# Volume per atom and density of crystals of two elements

For 18 crystals of two elements I have put together the volume per atom and density below. None of these numbers are measured. They come from LDA calculations run in GPAW 26.7.0.

| crystal | structure | volume per atom (Å³) | density (g/cm³) |
|---|---|---|---|
| Cu3Au | Cu3Au type | 12.50 | 12.878 |
| PtGe | Pnma | 15.81 | 14.055 |
| Al2W | P6_222 | 14.81 | 8.891 |
| CuPt2 | I4/mmm | 13.51 | 18.585 |
| CoRh | P4/mmm | 11.55 | 11.634 |
| AgSe | C2/c | 20.06 | 7.734 |
| NiMo2 | fluorite | 14.93 | 9.293 |
| TiW3 | P2/m | 15.19 | 16.376 |
| ZnTe | P6_3mc | 26.63 | 6.016 |
| AlCu | R-3m | 12.93 | 5.814 |
| AlAs | Pa-3 | 20.48 | 4.131 |
| Hf2Ge | I4/mcm | 18.32 | 12.980 |
| AlSb | CsCl type | 21.21 | 5.822 |
| GeC | rock salt | 10.01 | 7.019 |
| LuH2 | fluorite | 9.86 | 9.939 |
| TaSi | I-4m2 | 16.11 | 10.774 |
| CeB6 | Pm-3m | 9.55 | 5.092 |
| MoN | NiAs type | 9.54 | 9.570 |

The density is highest for CuPt2 (18.585 g/cm³) and lowest for AlAs (4.131 g/cm³). I could not find any clear connection between the density and the volume per atom in these crystals. Density is the mean atomic mass divided by the volume per atom. With mass in u and volume in Å³, multiply by 1.6605 to get g/cm³.